**Band gaps of crystals of space group R32 that contain germanium**

I calculated the band gaps of 6 crystals of space group R32 that contain germanium with PBEsol in GPAW 26.7.0, and the table below lists the results. The column with mean atomic mass is taken from the formula, not from any calculation.

```
crystal    band gap (eV)  mean atomic mass (u)
GeO2                3.12                  34.9
MgGeO3              2.98                  29.0
Y2TiGeO6            0.79                  39.4
Ta3Nb3Ge2           0.00                 120.9
HgGeO3              0.00                  64.2
Cr3Mo3Ge2           0.00                  73.6
```

On the whole, the band gap is smaller where the mean atomic mass is higher. An exception I find is GeO2, whose mean atomic mass (34.9 u) is higher than that of MgGeO3 (29.0 u) while its band gap (3.12 eV) is larger than that of MgGeO3 (2.98 eV).